The 7 films with (001) faces in this table are compared by surface energy and mean nearest-neighbour distance. The calculations used MEAM and were run in LAMMPS.

\begin{tabular}{lrrrr}
\hline
crystal & crystal structure & film & surface energy (J/m²) & mean nearest-neighbour distance (Å) \\
\hline
Ir(001) & fcc & 15.3 Å & 2.907 & 2.715 \\
Zr(001) & fcc & 11.2 Å & 2.541 & 3.089 \\
Fe(001) & bcc & 14.2 Å & 2.508 & 2.474 \\
CoPt(001) & P2/m & 6.5 Å & 1.976 & 2.581 \\
Ni(001) & fcc & 6.9 Å & 1.936 & 2.468 \\
Al4Ni3(001) & C2/m & 6.2 Å & 1.850 & 2.465 \\
CoCu2(001) & I4/mmm & 16.5 Å & 1.394 & 2.515 \\
\hline
\end{tabular}

The mean nearest-neighbour distance is largest for Zr(001) (3.089 Å) and smallest for Al4Ni3(001) (2.465 Å). With some exceptions, the crystals with higher surface energies are also those with larger mean nearest-neighbour distances. Ni(001) and CoCu2(001) run against this tendency. Although the surface energy of Ni(001) is higher, 1.936 J/m² as against 1.394 J/m², its mean nearest-neighbour distance (2.468 Å) is smaller than that of CoCu2(001) (2.515 Å).